For 8 crystals that contain nickel, the density, minimum direct gap and mean nearest-neighbour distance were obtained from MS2 calculations carried out in GPAW, and the results are compiled below.

| crystal | density (g/cm³) | minimum direct gap (eV) | mean nearest-neighbour distance (Å) |
|---|---|---|---|
| Sr2NiTeO6 (Immm) | 5.3 | 2.1 | 2.059 |
| LuNiSb (half-Heusler) | 10.1 | 1.3 | 2.668 |
| HfNiSn (half-Heusler) | 10.8 | 1.1 | 2.613 |
| YNiSb (half-Heusler) | 7.2 | 1.3 | 2.720 |
| Sr2NiTeO6 (C2/m) | 5.2 | 2.1 | 2.033 |
| ScNiSb (half-Heusler) | 6.8 | 1.3 | 2.617 |
| TiNiSn (half-Heusler) | 7.4 | 1.3 | 2.544 |
| ZrNiSn (half-Heusler) | 8.0 | 1.0 | 2.631 |

A larger minimum direct gap is generally accompanied by a lower density, although the trend is not strict. This tendency is not followed by LuNiSb and ZrNiSn. Although the minimum direct gap of LuNiSb is larger (1.3 eV against 1.0 eV), its density of 10.1 g/cm³ is higher than the 8.0 g/cm³ of ZrNiSn.

The density increases monotonically in the series TiNiSn 7.4 g/cm³, ZrNiSn 8.0 g/cm³, HfNiSn 10.8 g/cm³, which differs only in one element taken from successive periods of the same group. When the crystals are divided according to whether they contain tin, mean densities of 8.7 g/cm³ (for the 3 that do) and 6.9 g/cm³ (for the others) are obtained.